Mean nearest-neighbour distance, electron affinity and ionisation energy across films that contain arsenic

For 6 films that contain arsenic, we calculated the mean nearest-neighbour distance, electron affinity and ionisation energy. The calculations used r2SCAN and were carried out in the unnamed plane-wave code.

| crystal | crystal structure | film | mean nearest-neighbour distance (Å) | electron affinity (eV) | ionisation energy (eV) |
|---|---|---|---|---|---|
| BaMg2As2(11-20) | P-3m1 | 13.4 Å | 2.78 | 2.5 | 4.183 |
| GaIn4Bi3As2(100) | I-4m2 | 9.2 Å | 2.73 | 4.0 | 4.235 |
| Ta2AsP(11-20) | P-6m2 | 6.6 Å | 2.49 | 4.4 | 4.546 |
| Al3Ga3Sb2As4(010) | Cm | 6.3 Å | 2.48 | 4.7 | 4.887 |
| Al3SbAs2(11-20) | P3m1 | 6.2 Å | 2.48 | 4.9 | 5.361 |
| GaInAs2(11-20) | P3m1 | 4.1 Å | 2.47 | 3.6 | 5.674 |

The ionisation energy spans a range from 4.183 eV for BaMg2As2(11-20) to 5.674 eV for GaInAs2(11-20). The ionisation energy and the mean nearest-neighbour distance mostly pull in opposite directions. A higher ionisation energy usually comes with a smaller mean nearest-neighbour distance.